## Table of computed change in volume per atom and distance to the site's neighbours for point defects in crystals that contain molybdenum

For 10 point defects in crystals that contain molybdenum, the table reports the change in volume per atom and distance to the site's neighbours. All entries come from rev-vdW-DF2 calculations that we run in Quantum ESPRESSO 7.5.

| crystal | crystal structure | defect | change in volume (%) | mean distance to neighbours (Å) |
|---|---|---|---|---|
| MoO3 | P2_1/m | W-doped, cell of 32 atoms | -0.03 | 1.852 |
| TiMoTe2Se2 | P3m1 | As-doped, cell of 24 atoms | -0.41 | 2.503 |
| WMoTe2Se2 | P3m1 | 25% As | -1.00 | 2.557 |
| MoTeSe | P3m1 | 25% Nb | 1.33 | 2.603 |
| MoS2 | P6_3/mmc | 25% Sb | 6.06 | 2.616 |
| TaMoSeS3 | P3m1 | 8.33% As | 0.55 | 2.619 |
| NbMoTe4 | P-6m2 | W-doped, cell of 24 atoms | 0.07 | 2.744 |
| TiMoTe2S2 | P3m1 | Sb-doped, cell of 24 atoms | 2.36 | 2.745 |
| WMoTe2S2 | P3m1 | Sb-doped, cell of 24 atoms | 3.56 | 2.836 |
| WMo3Te8 | P-6m2 | In-doped, cell of 36 atoms | 1.85 | 2.971 |

A larger change in volume per atom mostly goes with a larger distance to the site's neighbours in this set. The trend does not hold for MoS2 with 25% Sb and In-doped WMo3Te8. Although the change in volume per atom of MoS2 with 25% Sb is larger (6.06 % against 1.85 %), its distance to the site's neighbours is smaller (2.616 Å against 2.971 Å). The trend also fails for W-doped MoO3 relative to WMoTe2Se2 with 25% As. For W-doped MoO3 we obtain a change in volume per atom of -0.03 % and a distance to the site's neighbours of 1.852 Å, and for WMoTe2Se2 with 25% As the values are -1.00 % and 2.557 Å. Thus W-doped MoO3 has the larger change in volume per atom but the smaller distance to the site's neighbours. For the 4 entries that contain sulfur, the average change in volume per atom comes to 3.13 %, while the remaining entries average 0.30 %. MoS2 with 25% Sb has the largest change in volume per atom in the table (6.06 %), and WMoTe2Se2 with 25% As has the smallest change in volume per atom (-1.00 %).